We calculated the entropy at 298 K, Grüneisen parameter and maximum zone-centre phonon frequency without LO shift of 7 crystals that contain arsenic with PET-OMAD-S, using UPET 0.3.1, and list them in the table.

```
crystal             entropy at 298 K (J/(K·mol of atoms))  Grüneisen parameter at 300 K  max. phonon at Γ, no LO shift (cm⁻¹)
InAsO4 (I4_1/a)                                     18.71                          1.37                                 770.9
OsAsS (P2_1/c)                                      24.54                          1.28                                 465.6
Ga2AsP (P3m1)                                       30.71                          0.78                                 336.4
Ga4SbAs3 (I-42m)                                    34.80                          0.66                                 251.8
CdAs2 (I4_122)                                      40.81                          0.51                                 246.5
Al2GaSbAs2 (I-4m2)                                  31.99                          0.46                                 353.9
AlInAs2 (R3m)                                       33.75                          0.46                                 341.5
```

Crystals with a higher entropy at 298 K tend to have a lower maximum zone-centre phonon frequency without LO shift. Not every pair fits, however. Compared with Ga2AsP, Al2GaSbAs2 has the higher entropy at 298 K, 31.99 J/(K·mol of atoms) against 30.71 J/(K·mol of atoms), and still its maximum zone-centre phonon frequency without LO shift of 353.9 cm⁻¹ is higher than the 336.4 cm⁻¹ of Ga2AsP. Among these crystals, CdAs2 has the lowest maximum zone-centre phonon frequency without LO shift, 246.5 cm⁻¹, and InAsO4 the highest, 770.9 cm⁻¹.